What follows is a table of Poisson's ratio, elastic constant C13 and transverse speed of sound for 8 crystals of space group R-3m, all of it calculated with PET-OMat-S in UPET.

```
crystal     Poisson's ratio  C13 (GPa)  transverse speed of sound (km/s)
ScAlN2                0.233       87.5                              5.82
GdYAs2                0.240       48.9                              2.60
Zr5C2N3               0.240      141.3                              4.57
LuTlSe2               0.258       26.2                              1.74
TlBiTe2               0.283       20.8                              1.35
Sn8Te4SeS3            0.297       37.1                              1.91
Ru4Mo3                0.326      163.0                              3.06
VAgTe2                0.422       51.9                              1.07
```

As a rule of thumb, the transverse speed of sound and the Poisson's ratio pull in opposite directions here: where the transverse speed of sound is higher, the Poisson's ratio tends to be lower. The rule does not hold for Ru4Mo3 compared with LuTlSe2. Its transverse speed of sound is higher (3.06 km/s versus 1.74 km/s), but its Poisson's ratio is higher (0.326 versus 0.258). ScAlN2 has the highest transverse speed of sound here (5.82 km/s), while VAgTe2 sits at the other end with 1.07 km/s. Splitting the table in two, I get a mean transverse speed of sound of 1.44 km/s for the 3 crystals that contain tellurium and of 3.56 km/s for the rest.